## Table of minimum direct gap and effective electron mass: crystals of space group R3m

The table lists 8 crystals of space group R3m with their minimum direct gap and effective electron mass, all calculated with LAK in VASP 6.6.1. All structures used here come from an earlier relaxation with PBEsol.

| crystal | minimum direct gap (eV) | electron mass (mₑ) |
|---|---|---|
| GePb4TeSe4 | 0.82 | 0.167 |
| TiCdAs2 | 1.01 | 1.144 |
| Y2Ni2BiSb | 1.26 | 0.658 |
| In7AsP6 | 1.30 | 0.102 |
| Ca3BiPO8 | 2.15 | 0.337 |
| Mg5SeS4 | 3.81 | 0.284 |
| Ca3SbPO8 | 4.04 | 0.481 |
| Ca3AsPO8 | 5.42 | 0.501 |

In this table the minimum direct gap and the effective electron mass show no clear relation. No crystal here has an effective electron mass above that of TiCdAs2, which is 1.144 mₑ, and none has one below that of In7AsP6, which is 0.102 mₑ. Not all of these crystals are necessarily possible to make. The calculations do not settle that, and some exist only on paper.